# Computed distance to the site's neighbours and maximum gap near the Fermi level of molybdenum-doped crystals

The table below lists the distance to the site's neighbours and maximum gap near the Fermi level of 7 molybdenum-doped crystals, all calculated with PBEsol in VASP 6.6.1.

| crystal | crystal structure | defect | mean distance to neighbours (Å) | max. gap near the Fermi level (eV) |
|---|---|---|---|---|
| NbVO5 | Pnma | Mo-doped, cell of 28 atoms | 1.7614 | 1.901 |
| TaNbO5 | Pmc2_1 | Mo-doped, cell of 28 atoms | 1.8825 | 2.175 |
| Li2TaNbO6 | R3 | Mo-doped, cell of 40 atoms | 1.9574 | 2.510 |
| LiNbO3 | R-3 | Mo-doped, cell of 40 atoms | 1.9822 | 2.838 |
| Al3GaO6 | R3 | Mo-doped, cell of 40 atoms | 2.0697 | 3.001 |
| AlInO3 | R32 | Mo-doped, cell of 40 atoms | 2.1185 | 2.302 |
| WTe2 | – | Mo-doped, sheet, cell of 36 atoms | 2.7077 | 1.179 |

Comparing the maximum gap near the Fermi level with the distance to the site's neighbours across the table reveals no consistent pattern.